# Calculation of work function and mean nearest-neighbour distance for single layers

The work function and mean nearest-neighbour distance of 13 single layers have been calculated with PBE, using CP2K. The results are collected in the following table.

```
crystal	work function (eV)	mean nearest-neighbour distance (Å)
CuSe	5.7	2.4579
TiSn2Se6	5.9	2.6580
TaWO4	7.2	2.0446
NiClO	5.9	2.0584
CoMoSe2S2	4.9	2.3560
NbWSO3	6.6	2.1028
TiCl2	4.1	2.4849
Fe2SeS	4.6	2.2071
IrO2	6.6	2.0236
Nb2SnTe6	4.2	2.8769
NbW3Se8	5.3	2.5577
NbWS4	5.9	2.4282
NbTeSe	4.6	2.6939
```

The mean nearest-neighbour distance ranges from 2.0236 Å for IrO2 to 2.8769 Å for Nb2SnTe6. A tendency is seen for the work function to fall as the mean nearest-neighbour distance rises: a larger mean nearest-neighbour distance mostly goes with a smaller work function. One exception is given by TiSn2Se6, whose mean nearest-neighbour distance (2.6580 Å) is larger than that of Fe2SeS (2.2071 Å) while its work function (5.9 eV) is larger than that of Fe2SeS (4.6 eV). For CuSe and TiCl2, the mean nearest-neighbour distances of 2.4579 Å and 2.4849 Å are close, whereas the work functions, 5.7 eV and 4.1 eV, are not.